# Minimum direct gaps of crystals that contain scandium

The table lists the minimum direct gaps of 10 crystals that contain scandium, calculated with r2SCANh in VASP 6.6.1. The geometries used here come from an earlier relaxation with PBEsol. Unlike the other columns, the mean atomic mass is not calculated but taken from the formula.

| crystal | structure | mean atomic mass (u) | minimum direct gap (eV) |
|---|---|---|---|
| YScGaN3 | P3m1 | 41 | 2.91 |
| ScGaO3 | P6_3/mmc | 33 | 4.57 |
| ScInN2 | P-6m2 | 47 | 1.71 |
| ScInN2 | Pm | 47 | 2.74 |
| ScAgF4 | P4/mmm | 38 | 4.09 |
| ScAlGaInO6 | Cm | 35 | 4.04 |
| MgScSe2I | I-4m2 | 71 | 2.89 |
| CuScO2 | R-3m | 35 | 3.33 |
| ScTaSi2O8 | I-4m2 | 34 | 5.35 |
| Sc3Al2InN6 | P31m | 32 | 3.66 |

Of all entries, ScTaSi2O8 has the largest minimum direct gap (5.35 eV) and ScInN2 (P-6m2) the smallest minimum direct gap (1.71 eV). Crystals with a higher mean atomic mass tend to have a smaller minimum direct gap.

Compared with Sc3Al2InN6, ScAgF4 goes against the tendency. Its mean atomic mass is higher (38 u against 32 u), but its minimum direct gap is larger (4.09 eV against 3.66 eV). Averaged over the 4 crystals that contain oxygen, the minimum direct gap is 4.32 eV. The remaining crystals average 3.00 eV.